# Computed minimum direct gaps of crystals of two elements

Calculations with PBEsol in PySCF yield the minimum direct gaps for 9 crystals of two elements. These values make up the table. A separate relaxation with PBE supplied the crystal structures. The mean atomic mass is not a result of the calculations. It follows directly from the formula.

```
crystal  structure  minimum direct gap (eV)  mean atomic mass (u)
PbTe     rock salt                      0.7                167.40
HfC         P6_3mc                      0.8                 95.25
SnS           Pnma                      1.0                 75.38
Si3Ge5        P3m1                      0.3                 55.93
SnO2      P4_2/mnm                      0.4                 50.24
GeO2      P4_2/mnm                      1.0                 34.88
ScN       P6_3/mmc                      1.1                 29.48
AlP       wurtzite                      2.3                 28.98
Si9C           I-4                      1.1                 26.48
```

- The minimum direct gap mostly falls as the mean atomic mass rises.
- One exception is PbTe. Its mean atomic mass of 167.40 u exceeds the 55.93 u of Si3Ge5, but its minimum direct gap (0.7 eV) is larger than that of Si3Ge5 (0.3 eV).
- The mean atomic mass hardly separates ScN (29.48 u) from AlP (28.98 u). The minimum direct gap does, with 1.1 eV against 2.3 eV.
- The minimum direct gap is largest for AlP (2.3 eV). It is smallest for Si3Ge5 (0.3 eV).